The following 15 crystals of two elements are listed with their volume per atom and density, as calculated in VASP with PBE. Mean atomic mass is fixed by the formula and is not a calculated quantity.

| crystal | mean atomic mass (u) | volume per atom (Å³) | density (g/cm³) |
|---|---|---|---|
| AlO (Pm-3m) | 21 | 10.29 | 3.5 |
| NaP2 (C2/m) | 28 | 20.75 | 2.3 |
| Sn5As3 (P-6m2) | 102 | 39.83 | 4.3 |
| Al2Ru (I4/mmm) | 52 | 14.01 | 6.1 |
| GeSn2 (P3m1) | 103 | 32.35 | 5.3 |
| Zr4F (I-43m) | 77 | 21.80 | 5.8 |
| Si3Ge (Cmmm) | 39 | 16.08 | 4.0 |
| B2C (P-3m1) | 11 | 6.26 | 3.0 |
| BiSb4 (P4/mmm) | 139 | 31.98 | 7.2 |
| Cd4H (I-43m) | 90 | 21.91 | 6.8 |
| Na4Au (P-6m2) | 58 | 39.19 | 2.4 |
| Li2H (Pmmn) | 5 | 11.69 | 0.7 |
| K2Sb (I4/mmm) | 67 | 39.37 | 2.8 |
| InP (I4mm) | 73 | 22.86 | 5.3 |
| Ti4Ta (P-43m) | 74 | 19.46 | 6.4 |

BiSb4 has the highest density in the table (7.2 g/cm³), Li2H the lowest (0.7 g/cm³). Density and mean atomic mass tend to rise together: where density is higher, mean atomic mass is mostly higher. One exception: Al2Ru, with density 6.1 g/cm³, has a mean atomic mass of 52 u, while Sn5As3, with density 4.3 g/cm³, has 102 u. So Al2Ru has the higher density but its mean atomic mass is lower. Volume per atom: 39.83 Å³ for Sn5As3, 14.01 Å³ for Al2Ru. This explains why Sn5As3 is less dense than Al2Ru despite its heavier atoms, because density equals mean atomic mass over volume per atom.